The table lists the density and volume per atom of 12 crystals of space group Cm, as calculated with PBE+D3(BJ) in VASP 6.6.1. Mean atomic masses are obtained from the formulas alone and were not calculated.

```
crystal        density (g/cm³)  volume per atom (Å³)  mean atomic mass (u)
Bi3SbTe3S3               6.955                29.312                122.77
ZrHf3Te4Se4              7.555                26.612                121.08
Bi2As2Te3Se3             7.171                27.498                118.75
BiSb3Te2Se2S2            6.217                28.087                105.15
Sc2Sb2Te3Se3             5.754                27.505                 95.31
ZrTiSn3Se10              5.818                24.449                 85.66
ZrHf2Se2S4               6.010                22.546                 81.60
ZrHf3SeS7                5.865                21.942                 77.51
ZrTaSnS6                 5.076                21.200                 64.80
Nb2WMoS8                 5.642                17.710                 60.17
P2SeS2                   3.510                19.401                 41.01
GaB3P2N2                 3.330                11.975                 24.01
```

The volume per atom ranges from 11.975 Å³ for GaB3P2N2 to 29.312 Å³ for Bi3SbTe3S3. Crystals with a larger volume per atom tend to have a higher mean atomic mass as well. Against this trend, the mean atomic mass of BiSb3Te2Se2S2 (105.15 u) is lower than that of ZrHf3Te4Se4 (121.08 u), even though the volume per atom of BiSb3Te2Se2S2 (28.087 Å³) is larger than that of ZrHf3Te4Se4 (26.612 Å³). The 5 crystals that contain tellurium have a mean volume per atom of 27.803 Å³, the others one of 19.889 Å³.